The table collects calculated band gap and formation energy for 9 crystals that contain tellurium. The method was r2SCAN, and the program GPAW. The mean atomic mass needs no calculation of this kind, since it follows from the formula alone.

```
crystal       structure  band gap (eV)  mean atomic mass (u)  formation energy (eV/atom)
Mg3Zn3Cd2Te8       Cmm2            2.0                    95                      −0.741
Zn4Te3Se          P-43m            1.6                    90                      −0.626
AlAgSnTe4           I-4            0.9                   109                      −0.334
Ag2GePbTe4         Ama2            0.8                   126                      −0.166
Al3In5Te8            C2            0.2                   105                      −0.375
Zn3CdTe2S2         P3m1            0.2                    78                      −0.642
AgAuTe4            P2/c            0.0                   136                      −0.093
GeBi2Te2S2         Imm2            0.0                   116                      −0.156
Sn2BiSb3Te8          Pm            0.0                   131                      −0.055
```

As a rule, though not always, the crystals whose band gap is larger are those whose formation energy is lower. Compare AlAgSnTe4 with Zn3CdTe2S2. The band gap of AlAgSnTe4 is 0.9 eV, that of Zn3CdTe2S2 0.2 eV, and yet the formation energy of AlAgSnTe4 (−0.334 eV/atom) is higher than that of Zn3CdTe2S2 (−0.642 eV/atom). Dividing the table into the 3 crystals that contain zinc and those that do not gives mean band gap values of 1.3 eV and 0.3 eV respectively.